## Lattice parameter a, density and band gap for crystals of space group Pm-3m that contain oxygen

VASP was used with LDA to calculate the lattice parameter a, density and band gap of the 8 crystals of space group Pm-3m that contain oxygen tabulated below. The column giving mean atomic mass is obtained from each formula and is not an outcome of the calculations.

| crystal | a (Å) | mean atomic mass (u) | density (g/cm³) | band gap (eV) |
|---|---|---|---|---|
| Fe3NiO | 3.694 | 48.45 | 7.98 | 0.00 |
| NbO | 4.197 | 54.45 | 7.34 | 0.00 |
| Sc3CuO | 4.239 | 42.88 | 4.67 | 0.00 |
| Sc3ZnO | 4.268 | 43.25 | 4.62 | 0.00 |
| MgSc3O | 4.393 | 35.03 | 3.43 | 0.00 |
| Li3BrO | 3.882 | 23.34 | 3.31 | 4.29 |
| Li3ClO | 3.786 | 14.45 | 2.21 | 4.69 |
| Li3OF | 3.596 | 11.16 | 1.99 | 4.95 |

In most cases, the entries with a larger band gap are those with a smaller lattice parameter a. The trend does not hold for Li3BrO and Fe3NiO. Although Li3BrO has the larger band gap of the two (4.29 eV versus 0.00 eV), its lattice parameter a of 3.882 Å is larger than that of Fe3NiO (3.694 Å). Splitting the table, the 3 crystals that contain scandium average 4.300 Å in lattice parameter a, and the remainder 3.831 Å.